For 12 films that contain indium, I ran PBE calculations in VASP 6.6.1 and collected the electron affinity, minimum direct gap and ionisation energy in the table below. Before these calculations, the structures had been relaxed with LDA.

```
crystal             crystal structure                     film  electron affinity (eV)  minimum direct gap (eV)  ionisation energy (eV)
InCuTe2(110)                    I-42d                    4.3 Å                    3.73                    1.098                   4.726
In2O3(0001)                      R-3c                    7.2 Å                    4.77                    1.745                   6.518
Al2InSb3(11-20)                  P3m1                    4.4 Å                    3.67                    1.449                   4.992
Ga3InO6(100)                        –  12 Å, In at the surface                    4.24                    2.324                   6.562
GaInSb2(11-20)                    R3m                    4.4 Å                    3.71                    1.328                   4.769
GaInN2(11-20)                       –   8 Å, In at the surface                    4.49                    0.819                   5.304
ScInN2(010)                      Pmmn                    9.0 Å                    2.50                    2.014                   4.027
Y2Ga5In3N10(11-20)                  –    8 Å, Y at the surface                    2.38                    1.258                   3.636
InTlTe2(101)                   I4/mcm                    5.4 Å                    3.89                    0.958                   4.847
InP(10-10)                   wurtzite                    7.1 Å                    3.84                    1.275                   5.111
InN(10-10)                   wurtzite                    9.1 Å                    4.67                    0.305                   4.972
AlIn2Sb3(11-20)                  P3m1                    9.0 Å                    3.91                    1.158                   4.634
```

Of all entries, Ga3InO6(100) has the highest ionisation energy (6.562 eV), while the ionisation energy of Y2Ga5In3N10(11-20) is lowest (3.636 eV). There is a tendency for the electron affinity to be larger where the ionisation energy is higher. Al2InSb3(11-20) has a higher ionisation energy than AlIn2Sb3(11-20) (4.992 eV vs. 4.634 eV), yet the electron affinity of Al2InSb3(11-20) is smaller: 3.67 eV vs. 3.91 eV. Split the table into the 4 crystals that contain nitrogen and the others: the mean ionisation energy is 4.485 eV for the first group and 5.270 eV for the second. Compare Al2InSb3(11-20) and InN(10-10): almost equal in ionisation energy (4.992 eV vs. 4.972 eV), yet the electron affinity differs clearly (3.67 eV vs. 4.67 eV).